The table below lists 6 point defects in crystals that contain carbon with their change in volume per atom and maximum atomic spin moment, all calculated with PBE in VASP 6.6.1.

| crystal | crystal structure | defect | change in volume (%) | max. spin moment of an atom (μB) |
|---|---|---|---|---|
| Ti5CN4 | I4/m | 20% Mn | −0.97 | 3.00 |
| TiSiC2 | P3m1 | P-doped, cell of 48 atoms | 1.52 | 0.13 |
| Co2C | Pnnm | 12.5% N, +3.6% biaxial strain in the (001) plane | 0.05 | 0.15 |
| NiCO3 | R-3c | 16.7% N | −3.00 | 1.29 |
| TiWCN | P3m1 | 11.1% Zr | 1.37 | 0.58 |
| Al6C3N2 | R-3m | 16.7% O | 0.86 | 0.01 |

There is a general tendency for the maximum atomic spin moment to be smaller in crystals whose change in volume per atom is larger. Compare Ti5CN4 with 20% Mn with NiCO3 with 16.7% N. Although the change in volume per atom of Ti5CN4 with 20% Mn (−0.97 %) is larger than that of NiCO3 with 16.7% N (−3.00 %), the maximum atomic spin moment of Ti5CN4 with 20% Mn (3.00 μB) is larger than that of NiCO3 with 16.7% N (1.29 μB).